Overview of transverse speed of sound, Poisson's ratio and formation energy in crystals of space group Pmc2_1

Here you will find 12 crystals of space group Pmc2_1 together with their transverse speed of sound, Poisson's ratio and formation energy. Every value comes from a PBEsol calculation run in VASP.

| crystal | transverse speed of sound (km/s) | Poisson's ratio | formation energy (eV/atom) |
|---|---|---|---|
| MgCdSe2 | 1.8 | 0.367 | −0.887 |
| MgZnO2 | 3.2 | 0.355 | −2.106 |
| ZrIr2MoSi2 | 3.1 | 0.299 | −0.892 |
| MgZnSe2 | 2.1 | 0.344 | −0.928 |
| PtIrSi2 | 2.8 | 0.297 | −0.796 |
| Zn2TeSe | 2.1 | 0.305 | −0.513 |
| ZnBeTe2 | 2.4 | 0.266 | −0.357 |
| NiPtSiGe | 2.7 | 0.301 | −0.525 |
| PdPtSi2 | 2.7 | 0.321 | −0.683 |
| Na2SrCdSb2 | 1.8 | 0.295 | −0.615 |
| CoPtSi2 | 3.2 | 0.291 | −0.726 |
| GaAlSb2 | 2.5 | 0.265 | −0.102 |

On the whole, formation energy and Poisson's ratio move in opposite directions here: a higher formation energy usually comes with a lower Poisson's ratio. The trend does not hold for Zn2TeSe and CoPtSi2. Zn2TeSe has a higher formation energy than CoPtSi2 (−0.513 eV/atom and −0.726 eV/atom). Its Poisson's ratio of 0.305 is still higher than the 0.291 of CoPtSi2.